**A table of band gap and lattice parameter a for crystals of space group P4/nmm that contain oxygen**

We look at 7 crystals of space group P4/nmm that contain oxygen in this table. The columns hold the band gap and lattice parameter a. Every value was calculated with Quantum ESPRESSO using rev-vdW-DF2.

```
crystal  band gap (eV)  a (Å)
BaO                3.4  4.678
BiBrO              2.1  3.947
MgPbO2             1.8  3.997
ZnPb2O3            0.5  4.003
ZnSn2O3            0.0  3.893
NiO                0.0  3.716
CuSnO2             0.0  3.826
```

Now compare lattice parameter a and band gap. Crystals with a larger lattice parameter a mostly have a larger band gap as well. This is a tendency, not a strict rule. Not every pair follows the trend. For ZnPb2O3 the lattice parameter a is 4.003 Å and the band gap is 0.5 eV. For BiBrO they are 3.947 Å and 2.1 eV. So ZnPb2O3 has the larger lattice parameter a, but its band gap is smaller.